**Films that contain copper and their calculated surface energy and mean nearest-neighbour distance**

For 9 films that contain copper we calculated the surface energy and mean nearest-neighbour distance with PET-MAD-S 1.6+D3(BJ), using UPET, and the results are collected in the table below.

| crystal | crystal structure | film | surface energy (J/m²) | mean nearest-neighbour distance (Å) |
|---|---|---|---|---|
| GaCu2BSe4(100) | I-4 | 10.8 Å | 1.09 | 2.16 |
| AlCuS2(110) | I-42d | 9.4 Å | 0.78 | 2.22 |
| GaCuS2(110) | I-42d | 9.5 Å | 0.72 | 2.24 |
| CuInS2(110) | I-42d | 7.9 Å | 0.68 | 2.29 |
| GaCuSe2(110) | I-42d | 7.9 Å | 0.59 | 2.36 |
| CuAgBrCl(11-20) | P3m1 | 6.0 Å | 0.17 | 2.37 |
| InCuSe2(110) | I-42d | 4.2 Å | 0.49 | 2.44 |
| CuI(110) | zinc blende | 8.4 Å | 0.30 | 2.54 |
| AlCuTe2(11-20) | P3m1 | 8.5 Å | 0.40 | 2.56 |

The surface energy tends to run against the mean nearest-neighbour distance, being lower for most crystals whose mean nearest-neighbour distance is larger. A counterexample is AlCuTe2(11-20), whose mean nearest-neighbour distance (2.56 Å) is larger than that of CuAgBrCl(11-20) (2.37 Å) but whose surface energy (0.40 J/m²) is higher than the value for CuAgBrCl(11-20) (0.17 J/m²).